This table shows the effective electron mass, volume per atom, formation energy and effective hole mass of 7 crystals of space group Fd-3m. None of the values is measured: all were calculated in the unnamed plane-wave code with r2SCAN.

```
crystal   electron mass (mₑ)  volume per atom (Å³)  formation energy (eV/atom)  hole mass (mₑ)
In2Ge2O7                 0.2                10.501                       -1.84            1.88
In2Si2O7                 0.3                 9.531                       -2.40            1.63
ScInN2                   0.3                12.006                       -1.03            0.63
Sn2Sb2O7                 0.4                13.238                       -1.45            2.57
TaAgO3                   0.4                14.133                       -2.17            1.13
VAgO3                    0.6                11.989                       -1.69            0.78
La2Hf2O7                 2.2                14.212                       -3.85            0.75
```

If we compare the effective electron mass with the volume per atom, we see a general tendency for a larger effective electron mass to come with a larger volume per atom. VAgO3 and Sn2Sb2O7 are one example that goes against this tendency. VAgO3 has the larger effective electron mass (0.6 mₑ against 0.4 mₑ), but its volume per atom is smaller: 11.989 Å³ against 13.238 Å³. Among the crystals in the table, La2Hf2O7 has the largest volume per atom (14.212 Å³), and In2Si2O7 has the smallest volume per atom (9.531 Å³).